# Defect formation energy, maximum shift of a host atom and outward shift of the neighbours for a set of point defects in crystals that contain nitrogen

Each row gives the calculated defect formation energy, maximum shift of a host atom and outward shift of the neighbours of one of 7 point defects in crystals that contain nitrogen (PBEsol, VASP 6.6.1).

| crystal | crystal structure | defect | defect formation energy (eV) | max. shift of a host atom (Å) | mean outward shift of neighbours (Å) |
|---|---|---|---|---|---|
| Hf2Ti2C3N | R-3m | Ti vacancy, cell of 31 atoms | 9.14 | 0.07 | 0.1 |
| Sc2InN3 | Immm | N vacancy (site 1 of 2), +2.4% biaxial strain in the (001) plane, cell of 29 atoms | 2.73 | 0.16 | 0.1 |
| Al5GaN6 | P3m1 | Ga vacancy, cell of 47 atoms | 7.57 | 0.19 | 0.2 |
| Hf4C3N | Pm-3m | N vacancy, cell of 31 atoms | 4.15 | 0.08 | 0.1 |
| YSc2N3 | P2/m | Y-on-Sc antisite (site 1 of 3), cell of 24 atoms | 0.42 | 0.07 | 0.1 |
| GaAl3N4 | Pm-3m | Al vacancy, cell of 31 atoms | 7.47 | 0.12 | 0.1 |
| AlGa2N3 | Imm2 | Ga-on-Al antisite, cell of 30 atoms | 1.77 | 0.05 | 0.0 |

The Ga vacancy in Al5GaN6 has the largest maximum shift of a host atom in the table, 0.19 Å, and the Ga-on-Al antisite in AlGa2N3 the smallest, 0.05 Å. Where the maximum shift of a host atom is larger, the outward shift of the neighbours tends to be larger too.

The defects are neutral, and their energies are for atoms exchanged with the pure elements.